Below are the elastic constant C12 and volume per atom of 7 crystals of space group R3m. None of these values is measured: each was calculated with PBEsol, using VASP.

| crystal | C12 (GPa) | volume per atom (Å³) |
|---|---|---|
| Si3GeSn2N8 | 132 | 10.156 |
| MgZnS2 | 49 | 20.842 |
| AlGaIn3P5 | 47 | 23.280 |
| Al2SbP | 41 | 24.627 |
| Ga4InSbAs4 | 40 | 24.992 |
| GeSn3Se4 | 24 | 25.558 |
| BaSrIN | 28 | 28.505 |

On the whole, the elastic constant C12 is lower where the volume per atom is larger. Compare BaSrIN with GeSn3Se4: BaSrIN has the larger volume per atom (28.505 Å³ against 25.558 Å³) but the higher elastic constant C12 (28 GPa against 24 GPa). The highest elastic constant C12 here is that of Si3GeSn2N8, 132 GPa, and the lowest is found for GeSn3Se4, 24 GPa.